**Crystals that contain gold: Fermi velocity, density of states near the Fermi level and mean nearest-neighbour distance**

For 13 crystals that contain gold, the Fermi velocity, density of states near the Fermi level and mean nearest-neighbour distance were calculated with LDA, using VASP. The results are given in the following table.

| crystal | structure | mean Fermi velocity (×10⁵ m/s) | DOS within 0.2 eV of the Fermi level (states/eV per atom) | mean nearest-neighbour distance (Å) |
|---|---|---|---|---|
| Ni3Au | Pmmm | 2.01 | 1.517 | 2.43 |
| AuMo | CsCl type | 3.54 | 1.574 | 2.75 |
| LiCdAuSn | F-43m | 10.44 | 0.240 | 2.87 |
| NiAu2Sn | Heusler | 6.46 | 0.540 | 2.76 |
| AlAu2Sn | P-6m2 | 11.20 | 0.273 | 2.69 |
| Ti2CuAu | P4mm | 4.03 | 0.545 | 2.64 |
| InAuPd2 | Heusler | 9.17 | 0.371 | 2.75 |
| AuW | CsCl type | 3.77 | 1.289 | 2.75 |
| NiAu2Pt | P-6m2 | 3.39 | 0.991 | 2.66 |
| LiGa2Au | Heusler | 10.56 | 0.256 | 2.70 |
| InAuPdSb | F-43m | 5.24 | 0.756 | 2.93 |
| HfAu | CsCl type | 4.01 | 1.195 | 2.88 |
| Li3Au | Fm-3m | 7.22 | 0.327 | 2.64 |

The values of the Fermi velocity and of the mean nearest-neighbour distance appear unrelated in this table. The largest mean nearest-neighbour distance in the table is that of InAuPdSb, at 2.93 Å, and the smallest is that of Ni3Au, at 2.43 Å.